Calculated values of defect formation energy, outward shift of the neighbours, maximum gap near the Fermi level and maximum atomic spin moment are given below for 9 point defects in crystals that contain yttrium. All calculations were performed with PBEsol in Quantum ESPRESSO.

```json
[
  {"crystal": "LaYP2O8", "crystal structure": "I-4m2", "defect": "P vacancy (site 2 of 2), cell of 35 atoms", "defect formation energy (eV)": 16.40, "mean outward shift of neighbours (Å)": -0.170, "max. gap near the Fermi level (eV)": 2.80, "max. spin moment of an atom (μB)": 1.2},
  {"crystal": "LaYAl2O6", "crystal structure": "R32", "defect": "Al vacancy, cell of 39 atoms", "defect formation energy (eV)": 12.20, "mean outward shift of neighbours (Å)": 0.121, "max. gap near the Fermi level (eV)": 4.48, "max. spin moment of an atom (μB)": 0.3},
  {"crystal": "YAlO3", "crystal structure": "Imma", "defect": "Y vacancy, cell of 39 atoms", "defect formation energy (eV)": 12.86, "mean outward shift of neighbours (Å)": 0.160, "max. gap near the Fermi level (eV)": 4.53, "max. spin moment of an atom (μB)": 0.4},
  {"crystal": "Y2TaNbO8", "crystal structure": "P2", "defect": "Y vacancy (site 1 of 2), cell of 23 atoms", "defect formation energy (eV)": 14.90, "mean outward shift of neighbours (Å)": 0.164, "max. gap near the Fermi level (eV)": 2.82, "max. spin moment of an atom (μB)": 0.5},
  {"crystal": "YNbO4", "crystal structure": "P2/c", "defect": "Y vacancy, cell of 23 atoms", "defect formation energy (eV)": 14.82, "mean outward shift of neighbours (Å)": 0.167, "max. gap near the Fermi level (eV)": 2.70, "max. spin moment of an atom (μB)": 0.4},
  {"crystal": "YTaO4", "crystal structure": "P2/c", "defect": "Ta vacancy, cell of 23 atoms", "defect formation energy (eV)": 17.64, "mean outward shift of neighbours (Å)": 0.249, "max. gap near the Fermi level (eV)": 2.82, "max. spin moment of an atom (μB)": 0.8},
  {"crystal": "YAuO2", "crystal structure": "P6_3/mmc", "defect": "Y vacancy, cell of 31 atoms", "defect formation energy (eV)": 11.92, "mean outward shift of neighbours (Å)": 0.251, "max. gap near the Fermi level (eV)": 2.62, "max. spin moment of an atom (μB)": 0.2},
  {"crystal": "YScTa2O8", "crystal structure": "P2", "defect": "Ta vacancy (site 1 of 2), cell of 23 atoms", "defect formation energy (eV)": 17.66, "mean outward shift of neighbours (Å)": 0.287, "max. gap near the Fermi level (eV)": 2.92, "max. spin moment of an atom (μB)": 0.7},
  {"crystal": "La5YO9", "crystal structure": "P3m1", "defect": "La vacancy (site 3 of 5), cell of 44 atoms", "defect formation energy (eV)": 12.82, "mean outward shift of neighbours (Å)": 0.348, "max. gap near the Fermi level (eV)": 3.71, "max. spin moment of an atom (μB)": 0.3}
]
```

The P vacancy in LaYP2O8 shows the largest maximum atomic spin moment of the table and the Y vacancy in YAuO2 the smallest. Crystals with a larger maximum atomic spin moment mostly have a higher defect formation energy as well. Not all crystals follow this pattern. For the P vacancy in LaYP2O8, the maximum atomic spin moment is 1.2 μB and thus larger than the 0.7 μB of the Ta vacancy in YScTa2O8, while the defect formation energy of the P vacancy in LaYP2O8 (16.40 eV) is lower than that of the Ta vacancy in YScTa2O8 (17.66 eV).

Neutral defects are assumed throughout, with energies for atoms exchanged with the pure elements.